Films with (10-11) faces: ionisation energy, electron affinity and band gap

Calculations with HSE06 in the unnamed plane-wave code supply the ionisation energy, electron affinity and band gap of 12 films with (10-11) faces, and these values make up the table below.

\begin{tabular}{lrrrrr}
\hline
crystal & crystal structure & film & ionisation energy (eV) & electron affinity (eV) & band gap (eV) \\
\hline
SrMg2As2(10-11) & P-3m1 & 10.1 Å & 4.2 & 2.1 & 2.11 \\
MgZn2N2(10-11) & P-3m1 & 12.8 Å & 4.3 & 3.0 & 1.29 \\
Si(10-11) & P6\_3/mmc & 10.3 Å, H-capped & 5.0 & 3.6 & 1.43 \\
CaSnO3(10-11) & R-3 & 9.1 Å & 6.0 & 2.2 & 3.80 \\
Hf2CN4(10-11) & P-3m1 & 5.7 Å & 6.3 & 2.3 & 3.94 \\
MgGeO3(10-11) & R-3 & 16.4 Å & 7.0 & 2.7 & 4.34 \\
TiZnO3(10-11) & R-3 & 4.2 Å & 7.2 & 2.5 & 4.70 \\
ZnGeO3(10-11) & R-3 & 4.1 Å & 7.4 & 3.5 & 3.90 \\
GeO2(10-11) & P3\_121 & 3.4 Å & 7.9 & 5.7 & 2.14 \\
SrTa2O6(10-11) & P-31m & 10.4 Å & 8.2 & 2.2 & 5.99 \\
ZrGe2O6(10-11) & P-31m & 12.4 Å & 8.2 & 3.2 & 5.02 \\
CoAs2O6(10-11) & P-31m & 12.1 Å & 8.4 & 4.6 & 3.84 \\
\hline
\end{tabular}

In most cases, the crystals whose ionisation energy is higher are also those whose band gap is larger. The tendency does not hold in every case. Compare GeO2(10-11) and Hf2CN4(10-11): the former has the higher ionisation energy (7.9 eV against 6.3 eV), but its band gap is smaller (2.14 eV against 3.94 eV).